We run VASP with rSCAN on 17 films that contain oxygen and report their calculated ionisation energy, band gap and electron affinity in the table. The crystal structures stem from an earlier PBEsol relaxation.

| crystal | crystal structure | film | ionisation energy (eV) | band gap (eV) | electron affinity (eV) |
|---|---|---|---|---|---|
| Na2SO4(010) | Fddd | 12.2 Å | 6.8 | 5.12 | 1.71 |
| LiAlO2(11-20) | R-3m | 9.8 Å | 6.1 | 4.10 | 2.02 |
| Li2HfO3(010) | C2/c | 8.9 Å | 5.8 | 3.74 | 2.11 |
| CaO(001) | – | 14 Å, Ca at the surface | 4.3 | 3.42 | 0.91 |
| YNbO4(100) | P2_1 | 10.2 Å | 7.2 | 3.06 | 4.09 |
| Ga2O3(100) | – | 12 Å, Ga at the surface | 7.4 | 2.87 | 4.58 |
| V2Cd2O7(110) | C2/m | 16.3 Å | 7.5 | 2.86 | 4.65 |
| Ga3InO6(100) | – | 12 Å, In at the surface | 7.1 | 2.70 | 4.36 |
| TiO2(010) | Pbca | 13.8 Å | 8.2 | 2.67 | 5.55 |
| GeO2(100) | rutile | 13.3 Å | 8.9 | 2.60 | 6.27 |
| MgZnO2(11-20) | P3m1 | 9.8 Å | 6.0 | 2.59 | 3.46 |
| Bi2O3(010) | P2_1/c | 12.1 Å | 5.3 | 2.49 | 2.79 |
| HfO2(010) | P2_1/c | 10.3 Å | 3.8 | 2.19 | 1.61 |
| TaNO(001) | P2_1/c | 7.7 Å | 7.2 | 2.18 | 5.06 |
| TaVO5(010) | P2_1/m | 7.4 Å | 7.0 | 1.93 | 5.05 |
| CsRbCu2O4(010) | Amm2 | 5.1 Å | 3.2 | 1.25 | 1.97 |
| HfWO4(100) | P2_1 | 9.8 Å | 4.8 | 0.44 | 4.36 |

Of all entries, GeO2(100) has the highest ionisation energy, at 8.9 eV, and CsRbCu2O4(010) has the lowest, at 3.2 eV. A higher ionisation energy tends to go with a larger electron affinity in this set. Na2SO4(010) and HfWO4(100) run against this tendency: Na2SO4(010) has the higher ionisation energy of the two (6.8 eV against 4.8 eV), yet its electron affinity, 1.71 eV, is smaller than that of HfWO4(100), 4.36 eV. Splitting the table, we find a mean ionisation energy of 4.8 eV for the 3 crystals that contain hafnium and of 6.6 eV for all others.